The table lists 8 films that contain niobium with their surface energy and work function. All values were calculated with PBE in Quantum ESPRESSO 7.5.

| crystal | crystal structure | film | surface energy (J/m²) | work function (eV) |
|---|---|---|---|---|
| NaNbO2(11-20) | P6_3/mmc | 4.5 Å | 1.7 | 2.7 |
| ScNb(11-20) | WC type | 4.6 Å | 1.4 | 3.3 |
| Nb2C(10-10) | CdI2 type | 10.9 Å | 3.0 | 3.3 |
| Nb5VN3(010) | Cm | 9.1 Å | 2.7 | 3.8 |
| TaNb2C3(001) | Immm | 4.8 Å | 3.1 | 4.0 |
| TaNbAsP(010) | Imm2 | 5.1 Å | 2.5 | 4.4 |
| NbW2Mo(010) | Imm2 | 4.5 Å | 2.8 | 4.5 |
| NbAs2(100) | C2/m | 4.1 Å | 1.0 | 5.0 |

The table gives no sign of a clear link between the work function and the surface energy. Of all entries, NbAs2(100) has the largest work function (5.0 eV). At the other end stands NaNbO2(11-20), with 2.7 eV.